Calculated maximum shift of a host atom and defect formation energy for point defects in crystals that contain zinc

The maximum shift of a host atom and defect formation energy given here for 10 point defects in crystals that contain zinc were obtained by calculation, using r2SCAN as implemented in the unnamed plane-wave code.

```
crystal     crystal structure                                      defect  max. shift of a host atom (Å)  defect formation energy (eV)
RbZn4As3               P4/mmm           As interstitial, cell of 33 atoms                           1.10                           1.9
Zn6SeS5                    Cm            H interstitial, cell of 25 atoms                           0.46                           2.7
Mg2ZnCdO4                Pmm2                Zn vacancy, cell of 31 atoms                           0.26                           4.5
MgZn2Te3                   Cm  Mg vacancy (site 1 of 2), cell of 35 atoms                           0.25                           3.8
Zn3Hg2Se5                Imm2         Zn-on-Hg antisite, cell of 30 atoms                           0.20                          -1.1
Zn3Ga2Se6                  R3  Ga vacancy (site 1 of 2), cell of 43 atoms                           0.17                           4.6
ZnCd5Se2S4                 Cm  Cd vacancy (site 2 of 5), cell of 23 atoms                           0.17                           4.0
InGaZnO4                 Imma         In-on-Ga antisite, cell of 28 atoms                           0.16                           0.9
KLaZnH6                  P3m1                 K vacancy, cell of 53 atoms                           0.15                           2.4
ZnCd3S4                 P-43m                Cd vacancy, cell of 31 atoms                           0.13                           4.5
```

The defect formation energy does not follow the maximum shift of a host atom in any clear way here. The maximum shift of a host atom ranges from 0.13 Å for the Cd vacancy in ZnCd3S4 to 1.10 Å for the As interstitial in RbZn4As3.